## A table of Fermi velocity, lattice parameter a and minimum optical phonon frequency for crystals of space group P4mm that contain copper

This table shows the Fermi velocity, lattice parameter a and minimum optical phonon frequency of 7 crystals of space group P4mm that contain copper. None of the values is measured: all were calculated in the unnamed code with r2SCAN.

| crystal | mean Fermi velocity (×10⁵ m/s) | a (Å) | min. optical phonon at Γ (cm⁻¹) |
|---|---|---|---|
| TaCuW2 | 3.84 | 3.2191 | 116 |
| HfAlCu2 | 4.92 | 3.0377 | 124 |
| TiAlCu2 | 3.94 | 2.9144 | 180 |
| AlCuIrRu | 2.89 | 2.8753 | 149 |
| TaAlNiCu | 4.70 | 2.8510 | 138 |
| TaAlCu2 | 6.01 | 2.8432 | 126 |
| Cu2PtRh | 2.96 | 2.7077 | 109 |

Knowing the minimum optical phonon frequency of a crystal here tells us little about its lattice parameter a. Of all the crystals listed, TaCuW2 has the largest lattice parameter a, at 3.2191 Å. The smallest lattice parameter a belongs to Cu2PtRh, at 2.7077 Å.